Table of transverse speed of sound and bulk modulus for crystals of two elements

This table holds transverse speed of sound and bulk modulus for 11 crystals of two elements. The values come from r2SCAN calculations in GPAW 26.7.0.

| crystal | structure | transverse speed of sound (km/s) | bulk modulus (GPa) |
|---|---|---|---|
| AlN | NiAs type | 6.95 | 262 |
| NbSi | Cmmm | 3.64 | 172 |
| OsAs2 | Pnnm | 3.50 | 182 |
| NbC | WC type | 3.48 | 277 |
| RuSb2 | Pnnm | 3.15 | 124 |
| SiGe | NiAs type | 2.68 | 82 |
| TaFe3 | Fm-3m | 2.47 | 173 |
| HfSe2 | Pca2_1 | 2.24 | 87 |
| CaIn3 | Cu3Au type | 1.95 | 44 |
| LiBr | wurtzite | 1.57 | 21 |
| SrHg | CsCl type | 1.52 | 32 |

The bulk modulus is highest for NbC (277 GPa) and lowest for LiBr (21 GPa). The transverse speed of sound tends to be higher where the bulk modulus is higher. One exception: NbC has a higher bulk modulus than NbSi (277 GPa against 172 GPa), while its transverse speed of sound is lower (3.48 km/s against 3.64 km/s).